None of the values in this table are measured. The density and volume per atom of these 14 crystals that contain hydrogen come from PBE calculations carried out in VASP. One column is not a result of the calculations at all: the mean atomic mass is given by the formula.

| crystal | density (g/cm³) | volume per atom (Å³) | mean atomic mass (u) |
|---|---|---|---|
| Hf3H4C2 (P-6) | 10.0 | 10.41 | 62.61 |
| In2SiH2 (P-1) | 5.0 | 17.19 | 51.95 |
| K2BaH3 (P-3m1) | 2.5 | 23.79 | 36.43 |
| MgH2 (I4/mmm) | 1.6 | 8.88 | 8.77 |
| SrSb2H (Pmmm) | 3.7 | 37.49 | 83.04 |
| PbH2 (CdI2 type) | 7.8 | 14.79 | 69.74 |
| MgH4 (P6/mmm) | 1.4 | 6.88 | 5.67 |
| Be2H3O (Cmmm) | 2.0 | 5.21 | 6.17 |
| MoH2 (F-43m) | 7.9 | 6.83 | 32.66 |
| Al2H (antifluorite) | 2.2 | 13.86 | 18.32 |
| Sr3CuH2 (P-62m) | 2.6 | 35.32 | 54.74 |
| ScH3Br2 (P6/mmm) | 4.0 | 14.27 | 34.63 |
| Sc3H (Cu3Au type) | 2.8 | 20.48 | 33.97 |
| NbH (zinc blende) | 7.1 | 10.99 | 46.96 |

A higher mean atomic mass usually goes with a larger volume per atom in this table. This is a tendency, and it has exceptions. A counterexample is Hf3H4C2, which has a higher mean atomic mass than Sc3H (62.61 u against 33.97 u) and still a volume per atom that is smaller (10.41 Å³ against 20.48 Å³). If we sort the table by volume per atom, SrSb2H comes out on top with 37.49 Å³ and Be2H3O at the bottom with 5.21 Å³.